The table lists the ionisation energy, electron affinity, mean nearest-neighbour distance and minimum direct gap of 18 films that contain magnesium, calculated with r2SCAN in the unnamed code.

| crystal | crystal structure | film | ionisation energy (eV) | electron affinity (eV) | mean nearest-neighbour distance (Å) | minimum direct gap (eV) |
|---|---|---|---|---|---|---|
| MgGeO3(0001) | R-3 | 13.9 Å | 5.8 | 1.2 | 1.89 | 4.738 |
| Sr2MgB2O6(100) | C2/m | 11.8 Å | 4.6 | 0.7 | 1.66 | 3.929 |
| Mg2SeS(11-20) | – | 8 Å, S at the surface | 6.6 | 2.9 | 2.42 | 3.742 |
| MgSc2GeO6(010) | P2_1/c | 8.0 Å | 6.6 | 3.0 | 1.91 | 3.537 |
| Mg4Zn3O7(100) | C2/m | 9.5 Å | 4.4 | 2.3 | 2.03 | 3.030 |
| Mg2CdSe3(010) | Cc | 19.0 Å | 6.4 | 3.8 | 2.56 | 2.613 |
| MgZn2Te3(100) | Imm2 | 10.9 Å | 5.6 | 3.2 | 2.64 | 2.501 |
| Mg2CdHgTe4(11-20) | P3m1 | 6.9 Å | 5.7 | 3.5 | 2.76 | 2.178 |
| Mg2Zn3CdO6(10-10) | P31m | 14.9 Å | 5.9 | 4.0 | 1.96 | 1.921 |
| BaMg2As2(11-20) | P-3m1 | 8.9 Å | 4.2 | 2.5 | 2.75 | 1.710 |
| Mg2SbN3(110) | Cmc2_1 | 15.4 Å | 5.6 | 4.1 | 1.99 | 1.571 |
| MgSiP2(110) | I-42d | 16.2 Å | 5.6 | 4.2 | 2.30 | 1.400 |
| MgZn3Cd2O6(10-10) | P31m | 15.3 Å | 5.8 | 4.4 | 1.97 | 1.375 |
| MgTe(001) | rock salt | 17.9 Å | 5.2 | 4.1 | 2.90 | 1.333 |
| MgCd2O3(11-20) | P3m1 | 8.7 Å | 5.6 | 4.4 | 2.03 | 1.318 |
| MgBi2O6(100) | P4_2/mnm | 7.3 Å | 8.2 | 7.0 | 2.04 | 1.184 |
| MgZn2Hg2Te5(100) | I-4m2 | 6.7 Å | 5.1 | 4.0 | 2.69 | 1.176 |
| Mg2Ge(110) | antifluorite | 9.0 Å | 3.9 | 3.3 | 2.71 | 0.614 |

The minimum direct gap ranges from 0.614 eV for Mg2Ge(110) to 4.738 eV for MgGeO3(0001). The minimum direct gap mostly falls as the electron affinity rises across the table. One exception is MgSiP2(110). It has a larger electron affinity than Mg2Ge(110), 4.2 eV against 3.3 eV, but a larger minimum direct gap, 1.400 eV against 0.614 eV. The tendency also fails for Mg2CdSe3(010) compared with BaMg2As2(11-20). Although Mg2CdSe3(010) has a larger electron affinity, 3.8 eV against 2.5 eV, its minimum direct gap is larger: 2.613 eV against 1.710 eV.